# Screening of crystals that contain titanium: net spin moments per atom

Calculations with PBEsol in Quantum ESPRESSO 7.5 provided the net spin moments per atom of 16 crystals that contain titanium, which are presented in the following table. Prior to these calculations, all structures were relaxed with PBE. Unlike the other columns, the mean atomic mass is not a result of the calculations but is obtained from the formula of each crystal.

| crystal | structure | mean atomic mass (u) | net moment per atom (μB) |
|---|---|---|---|
| TiCoGe | P-62m | 59.8 | 0.084 |
| Ba3Ti2TaO9 | P4/mmm | 55.5 | 0.019 |
| TiCo | CsCl type | 53.4 | 0.000 |
| Hf2TiNbO8 | P-4m2 | 52.1 | 0.000 |
| TiTaO4 | Pmn2_1 | 48.8 | 0.076 |
| Hf2TiVO8 | Pm | 48.6 | 0.083 |
| Hf2TiVO8 | P-42m | 48.6 | 0.083 |
| La2TiFeO6 | P4/mmm | 47.8 | 0.308 |
| Sr2TiRuO6 | P4/mbm | 42.0 | 0.142 |
| TiS | zinc blende | 40.0 | 0.316 |
| TiV2WO8 | Pm | 38.5 | 0.273 |
| LaTiAl2O6 | P4/mmm | 33.7 | 0.100 |
| Ti2NbVO8 | C222 | 30.6 | 0.162 |
| TiCr3O6 | R3 | 30.0 | 0.200 |
| TiCrO3 | R32 | 29.6 | 0.407 |
| TiVO4 | P2_1/c | 27.1 | 0.167 |

- Taking separately the 3 crystals that contain hafnium, one finds a mean net spin moment per atom of 0.055 μB for them and of 0.173 μB for the rest.
- On the whole, a larger net spin moment per atom is accompanied by a lower mean atomic mass.
- An exception is La2TiFeO6. Its net spin moment per atom (0.308 μB) is larger than that of LaTiAl2O6 (0.100 μB), yet its mean atomic mass, 47.8 u, is higher than the 33.7 u of LaTiAl2O6.

Whether all of these crystals can actually be made is not shown by calculations of this kind, and some of them exist only on paper.